# Table: density of states near the Fermi level and mean nearest-neighbour distance of crystals of space group Pmm2

Entries: 12 crystals of space group Pmm2. Columns: density of states near the Fermi level and mean nearest-neighbour distance, as calculated with rev-vdW-DF2 in CP2K 2026.2. Unlike the other columns, the mean atomic mass needs no calculation: the formula fixes it.

<table>
<tr><th>crystal</th><th>mean atomic mass (u)</th><th>DOS within 0.2 eV of the Fermi level (states/eV per atom)</th><th>mean nearest-neighbour distance (Å)</th></tr>
<tr><td>Al2B2PN3</td><td>19</td><td>0.18</td><td>1.752</td></tr>
<tr><td>TiSiC2</td><td>25</td><td>0.40</td><td>1.789</td></tr>
<tr><td>ZrSiC2</td><td>36</td><td>0.40</td><td>1.846</td></tr>
<tr><td>SiSnC2</td><td>43</td><td>0.34</td><td>1.870</td></tr>
<tr><td>Al2In2PN3</td><td>45</td><td>0.08</td><td>2.060</td></tr>
<tr><td>HfSiC2</td><td>58</td><td>0.36</td><td>1.835</td></tr>
<tr><td>SiPbC2</td><td>65</td><td>0.33</td><td>1.910</td></tr>
<tr><td>TiNbW2Si4</td><td>78</td><td>0.50</td><td>2.601</td></tr>
<tr><td>Cu6SnSb</td><td>78</td><td>0.24</td><td>2.622</td></tr>
<tr><td>TaNbP2</td><td>84</td><td>0.20</td><td>2.540</td></tr>
<tr><td>TaWCN</td><td>98</td><td>0.09</td><td>2.193</td></tr>
<tr><td>TaWN2</td><td>98</td><td>0.40</td><td>2.205</td></tr>
</table>

The mean atomic mass and the mean nearest-neighbour distance tend to rise together, with some exceptions. TaWCN and TiNbW2Si4 run against this: TaWCN has the higher mean atomic mass (98 u against 78 u), yet its mean nearest-neighbour distance is smaller, 2.193 Å against 2.601 Å. Likewise, TaWN2 has a higher mean atomic mass than Cu6SnSb (98 u against 78 u) while its mean nearest-neighbour distance (2.205 Å) is smaller than that of Cu6SnSb (2.622 Å). The mean nearest-neighbour distance spans 1.752 Å (Al2B2PN3) to 2.622 Å (Cu6SnSb).